### Calculated maximum gap near the Fermi level and distance to the site's neighbours for magnesium-doped crystals

Below are 9 magnesium-doped crystals with their maximum gap near the Fermi level and distance to the site's neighbours. All values were calculated with PBE using VASP.

```
crystal	crystal structure	defect	max. gap near the Fermi level (eV)	mean distance to neighbours (Å)
LiZnN	half-Heusler	Mg-doped, cell of 48 atoms	0.4	2.1248
GaBP2	P-4m2	Mg-doped, cell of 32 atoms	0.4	2.4034
Cu2ZnSnSe4	I-4	Mg-doped, cell of 32 atoms	0.6	2.5910
In2S3	R-3c	Mg-doped, cell of 30 atoms	0.6	2.6130
AgCl	rock salt	Mg-doped, cell of 32 atoms	1.0	2.5467
Cu3AsS4	Pmn2_1	Mg-doped, cell of 32 atoms	1.1	2.4697
ZnTe	wurtzite	Mg-doped, +0.8% biaxial strain in the (0001) plane, cell of 36 atoms	1.1	2.7885
Zn2SeS	P3m1	Mg-doped, +3% biaxial strain in the (0001) plane, cell of 36 atoms	1.4	2.5371
AlN	wurtzite	Mg-doped, cell of 36 atoms	3.8	2.0521
```

No clear link between the distance to the site's neighbours and the maximum gap near the Fermi level appears in these data.